**Table of defect formation energy and maximum shift of a host atom for hydrogen interstitials**

For 11 hydrogen interstitials, the defect formation energy and maximum shift of a host atom were calculated with PBE using the unnamed code, and the results are collected in the table below.

```
crystal    crystal structure                                                                   defect  defect formation energy (eV)  max. shift of a host atom (Å)
CaO                   I4/mmm  H interstitial, +3% biaxial strain in the (001) plane, cell of 33 atoms                           2.7                            0.3
Ge4Te3S                   Cm                                         H interstitial, cell of 33 atoms                           1.0                            1.0
Bi                      R-3m                                         H interstitial, cell of 33 atoms                           1.0                            0.2
GaCuO2              P6_3/mmc                                         H interstitial, cell of 33 atoms                           0.8                            0.0
Si5GeC4                  I-4                                         H interstitial, cell of 41 atoms                           1.7                            0.7
Hg2TeSe                P-4m2                                         H interstitial, cell of 33 atoms                           0.6                            0.8
Sr6AlGaN6                P-6                                         H interstitial, cell of 29 atoms                           0.0                            0.3
SiGe4SnN8                R3m                                         H interstitial, cell of 29 atoms                           1.4                            0.4
Co2NiSi6              I4/mmm                                         H interstitial, cell of 37 atoms                           1.0                            0.1
Ga2SbP                   R3m                                         H interstitial, cell of 29 atoms                           1.1                            0.5
SiC                 wurtzite                                         H interstitial, cell of 49 atoms                           2.9                            0.0
```

Averaged over the 3 crystals that contain germanium, the maximum shift of a host atom is 0.7 Å. The remaining crystals average 0.3 Å. There is no obvious connection between the defect formation energy and the maximum shift of a host atom of these crystals.

Only neutral defects are considered, and atoms added or removed are exchanged with the pure elements.